# Crystals of space group Amm2: band gap, formation energy, effective electron mass and mean nearest-neighbour distance

The band gap, formation energy, effective electron mass and mean nearest-neighbour distance below were calculated for 9 crystals of space group Amm2 with rev-vdW-DF2, using VASP 6.6.1.

| crystal | band gap (eV) | formation energy (eV/atom) | electron mass (mₑ) | mean nearest-neighbour distance (Å) |
|---|---|---|---|---|
| MgPbO2 | 0.77 | -1.7444 | 0.42 | 2.1574 |
| GaBN2 | 2.71 | -0.6154 | 0.56 | 1.5626 |
| NbInF8 | 3.65 | -2.8846 | 0.65 | 1.9855 |
| Li2ICl | 3.39 | -1.6306 | 0.42 | 2.5543 |
| Sn6SeO5 | 0.36 | -1.0813 | 0.40 | 2.2248 |
| MgSn3O4 | 0.96 | -1.6990 | 0.33 | 2.1134 |
| In2IBr | 1.15 | -0.7888 | 0.22 | 3.1310 |
| ScNbF8 | 4.10 | -3.4706 | 4.52 | 1.9575 |
| InAgBrCl | 1.05 | -0.6706 | 0.41 | 2.7861 |

The band gap is largest for ScNbF8, at 4.10 eV, and smallest for Sn6SeO5, at 0.36 eV. As band gap rises, effective electron mass mostly rises too. Against this tendency, the band gap of In2IBr exceeds that of MgPbO2 (1.15 eV against 0.77 eV), while its effective electron mass is smaller: 0.22 mₑ against 0.42 mₑ. For the 3 crystals that contain oxygen, the mean band gap comes to 0.70 eV. The remaining crystals give 2.67 eV.